Calculated formation energy and mean nearest-neighbour distance are given for 19 crystals that contain zinc, using WC as implemented in SIESTA 5.4.2.

| crystal | structure | formation energy (eV/atom) | mean nearest-neighbour distance (Å) |
|---|---|---|---|
| MgZnO2 | Pmn2_1 | −2.14 | 1.953 |
| Zn2AlInO5 | P6_3/mmc | −2.01 | 1.954 |
| MgZnCd2O4 | Pm | −1.57 | 2.033 |
| KMg3ZnAsO3 | Amm2 | −1.57 | 2.111 |
| Mg3ZnO4 | Pm-3m | −2.55 | 2.124 |
| MgZn3O4 | Pm-3m | −1.88 | 2.129 |
| MgZnSn2O4 | Cmmm | −1.34 | 2.163 |
| CaZnO2 | Pmmn | −2.29 | 2.170 |
| Zn4HgSe2S3 | Cm | −0.62 | 2.385 |
| ZnAg2SnS4 | Aem2 | −0.38 | 2.395 |
| Mg2Zn3Se2S3 | R3m | −0.94 | 2.400 |
| MgZnCdS3 | P3m1 | −0.96 | 2.415 |
| ZnCd3Se2S2 | Pm | −0.61 | 2.471 |
| ZnCu | CsCl type | −0.11 | 2.515 |
| Zn4AlGa7 | Amm2 | 0.00 | 2.584 |
| LiZn4Bi2P | P4/mmm | 0.16 | 2.606 |
| Mn3Zn4Pt | Cmmm | −0.13 | 2.623 |
| CaZn5 | P6/mmm | −0.25 | 2.655 |
| Mg4ZnHgAs4 | P3m1 | −0.47 | 2.676 |

Across the set, mean nearest-neighbour distance spans 1.953 Å (MgZnO2) to 2.676 Å (Mg4ZnHgAs4). A larger mean nearest-neighbour distance mostly goes with a higher formation energy, though not in every case. An exception is CaZnO2, whose mean nearest-neighbour distance of 2.170 Å exceeds that of MgZnCd2O4 (2.033 Å), yet whose formation energy (−2.29 eV/atom) is lower than that of MgZnCd2O4 (−1.57 eV/atom).